# Calculated change in volume per atom and substitution energy for antimony-doped crystals

The following 7 antimony-doped crystals were calculated with PET-OMat-S+D3(BJ) in UPET. The table gives their change in volume per atom and substitution energy.

| crystal | crystal structure | defect | change in volume (%) | substitution energy (eV) |
|---|---|---|---|---|
| MgZnSiGeO6 | R3 | Sb-doped, cell of 40 atoms | 4.5 | 6.718 |
| Si3N4 | P6_3/m | Sb-doped, cell of 42 atoms | 2.6 | 6.118 |
| Si3Ge3N8 | Imm2 | Sb-doped, cell of 28 atoms | 4.0 | 4.706 |
| MoSeS | P3m1 | Sb-doped, cell of 36 atoms | 1.9 | 4.668 |
| TiSn3Se5S3 | P3m1 | Sb-doped, cell of 36 atoms | -0.1 | 0.871 |
| PtSnS4 | P-3m1 | Sb-doped, cell of 24 atoms | 0.2 | 0.771 |
| Se | P3_121 | Sb-doped, cell of 27 atoms | -1.0 | 0.088 |

The change in volume per atom ranges from -1.0 % for Sb-doped Se to 4.5 % for Sb-doped MgZnSiGeO6. The substitution energy mostly increases along with the change in volume per atom, with some exceptions. The tendency does not hold for Sb-doped Si3Ge3N8 and Sb-doped Si3N4. Although Sb-doped Si3Ge3N8 has a larger change in volume per atom (4.0 % against 2.6 %), its substitution energy is lower (4.706 eV against 6.118 eV).

The defects are neutral, and their energies are for atoms exchanged with the pure elements.